# Electron affinity and surface energy relative to the bulk and H2 of films with (10-10) faces

This entry recorded the electron affinity and surface energy relative to the bulk and H2 of 6 films with (10-10) faces. All values were calculated at the PBEsol level with GPAW.

| crystal | crystal structure | film | electron affinity (eV) | surface energy against bulk and H2 (J/m²) |
|---|---|---|---|---|
| SiC(10-10) | wurtzite | 16.0 Å, H-capped | 2.54 | −0.002 |
| Si(10-10) | P6_3/mmc | 6.6 Å, H-capped | 3.69 | 0.181 |
| SiGe(10-10) | P6_3mc | 6.8 Å, H-capped | 3.63 | 0.238 |
| SiSn(10-10) | P-3m1 | 3.7 Å, H-capped | 3.35 | 0.251 |
| SiGe3(10-10) | P6_3mc | 10.3 Å, H-capped | 3.69 | 0.291 |
| Ge(10-10) | R-3 | 6.4 Å, H-capped | 3.90 | 0.407 |

A higher surface energy relative to the bulk and H2 mostly went together with a larger electron affinity. The tendency did not hold for SiSn(10-10) and Si(10-10). With a higher surface energy relative to the bulk and H2 (0.251 J/m² against 0.181 J/m²), SiSn(10-10) nevertheless had the smaller electron affinity of the two (3.35 eV against 3.69 eV). Of the crystals listed, Ge(10-10) had the largest electron affinity, 3.90 eV, and SiC(10-10) had the smallest electron affinity, 2.54 eV. Averaged over the 3 crystals that contain germanium, the electron affinity was 3.74 eV, and over the rest 3.19 eV.